Calculated elastic constant C44, mean nearest-neighbour distance and maximum zone-centre phonon frequency without LO shift of crystals with the rock-salt structure

For 16 crystals with the rock-salt structure, the elastic constant C44, mean nearest-neighbour distance and maximum zone-centre phonon frequency without LO shift given below were obtained from r2SCAN calculations carried out in VASP. Of the quantities in the table, the mean atomic mass alone is fixed by the formula and is not a calculated result.

```
crystal  C44 (GPa)  mean atomic mass (u)  mean nearest-neighbour distance (Å)  max. phonon at Γ, no LO shift (cm⁻¹)
NiO           83.8                 37.35                               2.0945                                269.96
CuO           57.7                 39.77                               2.0961                                378.34
YN           131.7                 51.46                               2.4481                                205.85
SrS           27.5                 59.84                               3.0240                                185.18
YP            51.2                 59.94                               2.8408                                237.04
YAs           45.4                 81.91                               2.9126                                176.56
CsCl           3.1                 84.18                               3.5034                                103.06
AgBr           7.4                 93.89                               2.8916                                 82.70
CdSe          30.3                 95.69                               2.8471                                 90.57
TaC          188.8                 96.48                               2.2340                                534.43
LuS           22.2                103.52                               2.6868                                284.37
YSb           28.1                105.33                               3.1058                                159.09
LaAs          33.3                106.92                               3.0987                                120.79
YTe           10.4                108.25                               3.0823                                169.48
YBi           25.4                148.94                               3.1648                                139.29
SnBi          15.0                163.84                               3.1572                                 68.13
```

A larger mean nearest-neighbour distance is, for most entries, accompanied by a lower elastic constant C44. This does not apply to every pair. YSb has a larger mean nearest-neighbour distance than AgBr (3.1058 Å and 2.8916 Å) and nevertheless a higher elastic constant C44 (28.1 GPa and 7.4 GPa). LaAs and LuS form another such case. With 3.0987 Å, LaAs has a larger mean nearest-neighbour distance than LuS with 2.6868 Å, but its elastic constant C44 is higher, at 33.3 GPa against 22.2 GPa. TaC and CsCl mark the two ends of the elastic constant C44 range, at 188.8 GPa and 3.1 GPa respectively.